### Maximum zone-centre phonon frequency without LO shift, elastic constant C44 and elastic constant C12 in a set of crystals that contain chromium

Here I report calculated maximum zone-centre phonon frequency without LO shift, elastic constant C44 and elastic constant C12 for 11 crystals that contain chromium. All values come from MACE-MPA-0 calculations carried out in MACE.

```
crystal    structure  max. phonon at Γ, no LO shift (cm⁻¹)  C44 (GPa)  C12 (GPa)
Hf2CrCN2      I4/mmm                                 555.8        104      164.7
TaCr4CN4        P3m1                                 549.0        100      152.2
ZnCrFeCo       F-43m                                 235.5         96      155.8
VCrO3            R-3                                 639.0         84      171.0
Cr5Mo3        P4/mmm                                 294.0         77      175.7
TiCrC           P3m1                                 500.1         70       95.2
Cr3PO7           R3m                                1032.5         51      124.0
MgCr4O8        F-43m                                 547.7         46       86.0
ZnCr6GeC2     P4/mmm                                 671.3         46      101.5
CrPtSb2        P-3m1                                 179.4         37       74.2
V2CrO6         I-42m                                 911.1         14      146.2
```

- Sorting the crystals by elastic constant C44 reveals no clear pattern in the maximum zone-centre phonon frequency without LO shift.
- The 4 crystals that contain oxygen have a mean maximum zone-centre phonon frequency without LO shift of 782.6 cm⁻¹, against 426.4 cm⁻¹ for the rest.
- I find the highest maximum zone-centre phonon frequency without LO shift for Cr3PO7 and the lowest for CrPtSb2, at 1032.5 cm⁻¹ and 179.4 cm⁻¹ respectively.